Here we present gap between filled and empty levels, maximum shift of a host atom, outward shift of the neighbours and defect formation energy for 7 lead vacancies, all calculated with PBE in CP2K 2026.2.

```
crystal     crystal structure                                               defect  gap between filled and empty levels (eV)  max. shift of a host atom (Å)  mean outward shift of neighbours (Å)  defect formation energy (eV)
CrPb2O5                  C2/m           Pb vacancy (3-fold site), cell of 31 atoms                                      1.15                           0.91                                   0.4                          3.96
WMoPb2O8                  I-4           Pb vacancy (site 2 of 2), cell of 23 atoms                                      0.48                           0.79                                   0.2                          5.43
ZrTiPb2O6                Pmm2                         Pb vacancy, cell of 29 atoms                                      0.97                           0.79                                   0.2                          3.95
Ti2SnPb3O9                 Pm           Pb vacancy (site 3 of 3), cell of 29 atoms                                      0.47                           0.53                                   0.2                          3.91
Pb3TeSeS                 P3m1  Pb vacancy (next to 3 S and 3 Se), cell of 23 atoms                                      0.00                           0.31                                   0.2                          2.19
ZrTi2Pb3O9               Pmm2           Pb vacancy (site 2 of 2), cell of 29 atoms                                      0.88                           0.58                                   0.2                          3.97
MgPb3Se4                 R-3m           Pb vacancy (site 2 of 2), cell of 31 atoms                                      0.00                           0.11                                   0.1                          2.14
```

Crystals with a larger gap between filled and empty levels tend to have a larger maximum shift of a host atom as well. An exception appears for the Pb vacancy in ZrTi2Pb3O9 and the Pb vacancy in WMoPb2O8, where the Pb vacancy in ZrTi2Pb3O9 has the larger gap between filled and empty levels (0.88 eV against 0.48 eV) but a smaller maximum shift of a host atom (0.58 Å against 0.79 Å). We consider neutral defects only, and their energies assume atoms are exchanged with the pure elements.